Calculated mean nearest-neighbour distance and Fermi velocity of crystals that contain lithium

The table that follows reports the mean nearest-neighbour distance and Fermi velocity of 8 crystals that contain lithium, each calculated with r2SCAN+D3(BJ) in GPAW 26.7.0.

| crystal | structure | mean nearest-neighbour distance (Å) | mean Fermi velocity (×10⁵ m/s) |
|---|---|---|---|
| Li2CuAs | Heusler | 2.56 | 5.58 |
| Li3Ag | Fm-3m | 2.75 | 8.20 |
| Li3In | Fm-3m | 2.84 | 9.20 |
| LiMg2Ag | Heusler | 2.85 | 11.06 |
| Li3Pb | Fm-3m | 2.85 | 8.77 |
| LiIn | CsCl type | 2.89 | 13.11 |
| LiMg2Hg | Heusler | 2.89 | 11.67 |
| LiCd2Ge | F-43m | 2.91 | 10.04 |

The Fermi velocity ranges from 5.58 ×10⁵ m/s for Li2CuAs up to 13.11 ×10⁵ m/s for LiIn. The mean nearest-neighbour distance and the Fermi velocity largely move together, so a larger mean nearest-neighbour distance mostly comes with a higher Fermi velocity. An exception is LiCd2Ge: its mean nearest-neighbour distance is larger than that of LiIn (2.91 Å against 2.89 Å), yet its Fermi velocity is lower (10.04 ×10⁵ m/s against 13.11 ×10⁵ m/s).